# Computed lattice parameter a and formation energy for a set of crystals of space group F-43m that contain sulfur

We calculate the lattice parameter a and formation energy of 7 crystals of space group F-43m that contain sulfur with SevenNet-0, using SevenNet 0.13.0, and collect the results in the table below. Note the difference in origin: the calculations give the other values, while the formula gives the mean atomic mass.

\begin{tabular}{lrrr}
\hline
crystal & mean atomic mass (u) & a (Å) & formation energy (eV/atom) \\
\hline
CuSO4 & 26.60 & 7.8242 & -0.9694 \\
HgSO4 & 49.44 & 8.6414 & -0.9078 \\
V4FeS8 & 39.70 & 9.5985 & -0.8460 \\
V4AlS8 & 37.48 & 9.7149 & -0.9840 \\
GaMo4S8 & 54.62 & 9.8246 & -0.8168 \\
MgZnIn4S8 & 57.53 & 10.8146 & -0.6995 \\
Cd2SeS & 83.96 & 12.1594 & -0.6296 \\
\hline
\end{tabular}

The formation energy is highest for Cd2SeS, at −0.6296 eV/atom, and lowest for V4AlS8, at −0.9840 eV/atom. Sort the table by mean atomic mass, and the formation energy mostly increases along with it. The tendency breaks for HgSO4 and V4FeS8. With 49.44 u against 39.70 u, the mean atomic mass of HgSO4 is higher, yet its formation energy (−0.9078 eV/atom) is lower than that of V4FeS8 (−0.8460 eV/atom).